## Computed band gaps of crystals that contain selenium

The following table covers 18 crystals that contain selenium. It shows their calculated band gaps, obtained with LDA (VWN) in FLEUR MaX-R8.1. Before these calculations, each structure had been relaxed with PBEsol. One column needs no calculation at all. The mean atomic mass comes straight from the chemical formula.

```
crystal     structure  mean atomic mass (u)  band gap (eV)
AgBiSe2          R-3m                   119          0.000
Sr4Te3Se        Pm-3m                   102          1.638
Hg2TeSe          P3m1                   152          0.000
MgZn2Se3         P3m1                    65          1.321
NaAuSe         P4/nmm                   100          0.000
Zn4Te2SeS       P-42m                    78          0.798
Cd3Hg2Se5       I-4m2                   113          0.000
Zn2TeSe           R3m                    84          0.389
RbBiSe2          R-3m                   113          0.990
Mg3Se2S          P3m1                    44          2.448
MgCr4CdSe8      F-43m                    70          0.230
Cd6Se5S          P3m1                    92          0.407
SrZrSeO2       P4/mmm                    58          1.789
Sr4TeSe3        Pm-3m                    89          1.854
Y3AsSe3           R3m                    83          0.000
Cd2TeSe          R-3m                   108          0.000
SnPb2Se3        P-3m1                   128          0.000
HgSe2            Pa-3                   120          0.000
```

Compare the columns for band gap and mean atomic mass. Where the band gap is larger, the mean atomic mass is mostly lower. RbBiSe2 and Y3AsSe3 go against this tendency. RbBiSe2 has the larger band gap of the two (0.990 eV and 0.000 eV), but its mean atomic mass of 113 u is higher than that of Y3AsSe3, which is 83 u. It helps to look at a subset. Among the crystals, 3 contain strontium. Their mean band gap is 1.760 eV, against 0.439 eV for the remaining ones.

We should expect the band gaps from LDA (VWN) to be somewhat small. They are usually below the measured ones.